**Computed shear modulus and transverse speed of sound for crystals of two elements**

The table lists the shear modulus and transverse speed of sound of 8 crystals of two elements, calculated with PET-OMat-S in UPET.

```
crystal  structure  shear modulus (GPa)  transverse speed of sound (km/s)
Si3C          Cmcm                78.54                              5.44
Pd5Pb3        Pbam                13.48                              1.05
CoCu        P4/mmm                51.53                              2.40
GdY           R-3m                15.77                              1.59
Ni4Pt3        C2/m                77.96                              2.29
Co3Cu        P-6m2                76.17                              2.91
Si9C           R3m                59.06                              4.97
Mn3Fe13     P4/mmm                82.66                              3.17
```

As a tendency, the transverse speed of sound is higher for the crystals with a higher shear modulus. Ni4Pt3 does not follow this tendency: its shear modulus is higher than that of Si9C (77.96 GPa compared with 59.06 GPa), yet its transverse speed of sound is lower (2.29 km/s compared with 4.97 km/s). The shear modulus ranges from 13.48 GPa for Pd5Pb3 to 82.66 GPa for Mn3Fe13.